For this comparison I took 18 point defects in crystals that contain selenium and calculated their change in volume per atom and distance to the site's neighbours with PET-OMat-S, using UPET 0.3.1.

```
crystal        crystal structure                                                              defect  change in volume (%)  mean distance to neighbours (Å)
ZnCd3Se4                    P3m1                                                            8.33% Al                  −1.1                             2.46
ZnCdSe2                     P3m1                                          As-doped, cell of 36 atoms                   0.2                             2.52
TaNbSe8                     P422                                                             12.5% S                  −2.2                             2.54
Cu2SeS                      P3m1                                                            11.1% Sb                   0.9                             2.57
NaCrSe2                     R-3m                                                              25% Pt                   1.1                             2.58
Y2Se2S                     P-6m2  As-doped, −1% biaxial strain in the (0001) plane, cell of 35 atoms                   0.1                             2.58
ScGa2InSe6                 P-3m1                                          Cl-doped, cell of 30 atoms                   0.0                             2.61
CdHgSeS                      R3m                                                              25% As                  −0.1                             2.61
Zn5Cd2Se2S5                  R3m                                                              25% Sb                   1.2                             2.71
GaInSe3                      R3c                                                              25% Ge                   0.8                             2.72
Cd5Se2S3                     R3m                                                            16.7% Sb                   1.5                             2.76
Ag4TeSe5                    I4/m                                          Cl-doped, cell of 30 atoms                   0.7                             2.88
InSe                   rock salt                                          Sb-doped, cell of 32 atoms                   0.3                             2.95
Pb6Se5S                     C2/m                                                               10% P                  −1.4                             2.95
CdAg2GeTe2Se2                 C2                                          Pb-doped, cell of 32 atoms                   2.1                             3.04
Ge2Sn4Te3Se3                  Pm                                          Bi-doped, cell of 24 atoms                   0.4                             3.10
Ge2Sn4Te5Se                 P3m1                                          Ag-doped, cell of 36 atoms                  −1.8                             3.13
Sn4PbTe4Se                I4/mmm                                                            12.5% Sb                  −0.4                             3.14
```

Here the change in volume per atom and the distance to the site's neighbours appear to go their own ways. Splitting the table in two, I get a mean distance to the site's neighbours of 3.12 Å for the 3 crystals that contain tin and of 2.70 Å for the rest. The largest distance to the site's neighbours in the table belongs to Sn4PbTe4Se with 12.5% Sb, at 3.14 Å, and the smallest to ZnCd3Se4 with 8.33% Al, at 2.46 Å.